**Crystals that contain tantalum: volume per atom, density and density of states near the Fermi level**

This page gathers volume per atom, density and density of states near the Fermi level for 16 crystals that contain tantalum. None of these numbers are measured. They come from r2SCAN calculations run in VASP.

| crystal | volume per atom (Å³) | density (g/cm³) | DOS within 0.2 eV of the Fermi level (states/eV per atom) |
|---|---|---|---|
| Ba2TaAsO6 (P4/mmm) | 14.1 | 7.37 | 0.0 |
| Ta2AsP (Imm2) | 16.6 | 11.72 | 0.1 |
| BaTaAsO2 (P4/mmm) | 18.0 | 7.85 | 0.2 |
| TaAlRu2 (P4/mmm) | 14.6 | 11.67 | 0.2 |
| ZrTaC2 (P4/mmm) | 12.0 | 10.25 | 0.3 |
| Ta3VC2 (P3m1) | 13.1 | 13.01 | 0.3 |
| Ta2N (P-31m) | 13.3 | 15.60 | 0.3 |
| Ta2VMoC4 (C2/m) | 10.5 | 11.05 | 0.4 |
| TaSi2C3 (I-4m2) | 11.7 | 6.48 | 0.4 |
| TaW3Mo2 (Amm2) | 16.2 | 15.82 | 0.4 |
| TaCuRhRu (P4mm) | 14.2 | 13.08 | 0.4 |
| TaVMo2P4 (Pmm2) | 14.5 | 7.84 | 0.4 |
| TaBe2 (cubic Laves) | 11.5 | 9.57 | 0.5 |
| TaNb2P3 (I4/mmm) | 16.2 | 7.85 | 0.7 |
| TiTaNb2Ru4 (Amm2) | 15.5 | 10.99 | 0.9 |
| Ta2Ni (antifluorite) | 17.3 | 13.48 | 1.2 |

In this table there is no clear relation between density and volume per atom. The density of a crystal follows directly from two numbers, the mean atomic mass and the volume per atom. Their ratio, in u per Å³, times 1.6605 is the density in g/cm³. Ta2VMoC4 and TiTaNb2Ru4 almost match in density, at 11.05 g/cm³ and 10.99 g/cm³, but differ clearly in volume per atom, at 10.5 Å³ and 15.5 Å³. The mean volume per atom is 11.8 Å³ for the 4 crystals that contain carbon and 15.2 Å³ for all others.